For 18 point defects in crystals that contain sulfur, we calculated maximum gap near the Fermi level and defect formation energy with PBEsol, using VASP. The results are given in the following table.

```
crystal      crystal structure                                                              defect  max. gap near the Fermi level (eV)  defect formation energy (eV)
SnPb4Te3S2                R-3m                    S-on-Te antisite (site 1 of 2), cell of 30 atoms                               0.282                         -0.24
Ge3TeSeS                  P3m1                                        Se vacancy, cell of 23 atoms                               0.304                          2.11
Cu2ZnSnS4                  I-4                                 Zn-on-Sn antisite, cell of 32 atoms                               0.344                          0.06
ZrSn2S6                      –          S vacancy (next to 2 Sn and 1 Zr), sheet, cell of 26 atoms                               0.543                          1.57
Mg2Zn4Te3S3               P3m1                          Te vacancy (site 3 of 3), cell of 35 atoms                               0.552                          2.92
CdZnS2                    P3m1                                   Zn interstitial, cell of 37 atoms                               0.811                          2.19
Zn6CdHgS8                 P3m1                           S vacancy (site 4 of 8), cell of 47 atoms                               0.876                          3.74
Zn4Te2SeS                P-42m                                  Te-on-S antisite, cell of 32 atoms                               1.014                          0.64
Zn3Cd3SeS5                P3m1                          Cd vacancy (site 1 of 3), cell of 35 atoms                               1.085                          3.65
Zn2CdSeS2                 Imm2                   Cd-on-Zn antisite (next to 4 S), cell of 30 atoms                               1.162                          0.38
Zn3SeS2                    R3m                                        Se vacancy, cell of 23 atoms                               1.284                          3.35
Zn2SeS                     R3m                    Se-on-S antisite (site 2 of 2), cell of 32 atoms                               1.393                          0.29
Zn3CdSe2S2                P3m1                Se vacancy (next to 3 Cd and 1 Zn), cell of 31 atoms                               1.449                          1.53
MgZn2CdS4                 Amm2                 S vacancy (next to 2 Mg and 2 Zn), cell of 31 atoms                               1.753                          4.01
NaBiS2                    R-3m                                 Na-on-Bi antisite, cell of 28 atoms                               1.771                          0.89
BaNa2S2                  P-3m1                                         S vacancy, cell of 29 atoms                               1.816                          4.31
Ga2SeS                       –                           S-on-Se antisite, sheet, cell of 36 atoms                               2.103                         -0.26
ZnS                      I-4m2  S vacancy, −1% biaxial strain in the (001) plane, cell of 31 atoms                               2.258                          3.64
```

The maximum gap near the Fermi level does not follow the defect formation energy in any evident way for this set of crystals. The Cd vacancy in Zn3Cd3SeS5 and the S vacancy in ZnS have nearly the same defect formation energy (3.65 eV and 3.64 eV), but their maximum gap near the Fermi level differs clearly: 1.085 eV against 2.258 eV. Crystals that contain tin, of which there are 3, show a mean maximum gap near the Fermi level of 0.390 eV, while the other crystals average 1.309 eV. At the upper end of the maximum gap near the Fermi level column stands the S vacancy in ZnS with 2.258 eV. At the lower end stands the S-on-Te antisite in SnPb4Te3S2 with 0.282 eV.

Each defect is taken as neutral, and its energy is computed for atoms exchanged with the pure elements.